## Table of density of states near the Fermi level, surface energy and mean nearest-neighbour distance for films with (111) faces

This table holds calculated values of the density of states near the Fermi level, surface energy and mean nearest-neighbour distance for 13 films with (111) faces. The calculations were done in VASP at the PBE level.

```
crystal     crystal structure    film  DOS within 0.2 eV of the Fermi level (states/eV per atom)  surface energy (J/m²)  mean nearest-neighbour distance (Å)
K(111)                    bcc  12.1 Å                                                       0.77                   0.14                               4.4596
Ni3Si(111)         Cu3Au type   6.1 Å                                                       1.03                   1.84                               2.4529
Au(111)                   fcc   9.4 Å                                                       0.31                   0.73                               2.9285
HfIr3(111)         Cu3Au type   6.9 Å                                                       1.14                   2.46                               2.7432
Mo(111)                   bcc   6.4 Å                                                       1.10                   3.12                               2.6214
MgCd3(111)         Cu3Au type  10.3 Å                                                       0.45                   0.40                               3.1433
TeS3(111)               Im-3m   8.0 Å                                                       0.67                   0.02                               2.4685
Al2Pd(111)       antifluorite  17.2 Å                                                       0.39                   1.08                               2.5418
LiPd3(111)         Cu3Au type   6.7 Å                                                       1.14                   1.16                               2.7189
GaNi3(111)         Cu3Au type   8.3 Å                                                       0.99                   1.58                               2.4919
CoSi2(111)           fluorite   9.3 Å                                                       0.67                   1.52                               2.3075
InNi3(111)         Cu3Au type   8.6 Å                                                       1.12                   1.25                               2.5480
W(111)                    bcc   3.6 Å                                                       1.68                   3.49                               2.4816
```

For the density of states near the Fermi level, the two extremes are W(111), at 1.68 states/eV per atom, and Au(111), at 0.31 states/eV per atom. There is a general tendency for the density of states near the Fermi level to be higher in crystals whose surface energy is higher. Not every pair follows this. Although Ni3Si(111) has a higher surface energy than LiPd3(111) (1.84 J/m² against 1.16 J/m²), its density of states near the Fermi level is lower (1.03 states/eV per atom against 1.14 states/eV per atom). A similar case involves Au(111) and TeS3(111). Comparing the two, Au(111) has the higher surface energy at 0.73 J/m², whereas TeS3(111) has 0.02 J/m². Even so, the density of states near the Fermi level of Au(111) is lower than that of TeS3(111), 0.31 states/eV per atom against 0.67 states/eV per atom.